Calculated outward shift of the neighbours and defect formation energy of point defects in crystals that contain aluminium

This section records the outward shift of the neighbours and defect formation energy calculated for 9 point defects in crystals that contain aluminium. All values came from r2SCAN calculations carried out in VASP 6.6.1.

```
crystal	crystal structure	defect	mean outward shift of neighbours (Å)	defect formation energy (eV)
Al4As3P	R3m	Al vacancy (site 1 of 4), cell of 31 atoms	0.1	5.1
AlIn2N3	P3m1	N vacancy (site 6 of 6), cell of 35 atoms	0.1	3.9
AlIn5As6	P3m1	In vacancy (site 4 of 5), cell of 35 atoms	-0.3	3.8
AlGaBAs3	P3m1	Ga vacancy, cell of 23 atoms	-0.2	3.1
AlBAs2	I2_12_12_1	Al vacancy (site 2 of 2), cell of 31 atoms	-0.1	2.7
MgAl2Cu	Cmcm	Al vacancy, cell of 31 atoms	0.0	1.7
Al2Ru	Fddd	Ru vacancy, cell of 23 atoms	0.0	1.5
AlWMo2	Heusler	Mo-on-Al antisite, cell of 32 atoms	0.0	-0.2
AlBSb2	R3m	Al-on-B antisite, cell of 28 atoms	0.3	-1.8
```

The highest defect formation energy in the table was that of the Al vacancy in Al4As3P (5.1 eV), and the lowest was that of the Al-on-B antisite in AlBSb2 (-1.8 eV). Within this table, the outward shift of the neighbours showed no consistent dependence on the defect formation energy. For the 4 crystals in the table that contain arsenic, the defect formation energy averaged 3.7 eV. The remaining crystals averaged 1.0 eV.

Each defect was neutral, and its energy was defined for atoms exchanged with the pure elements.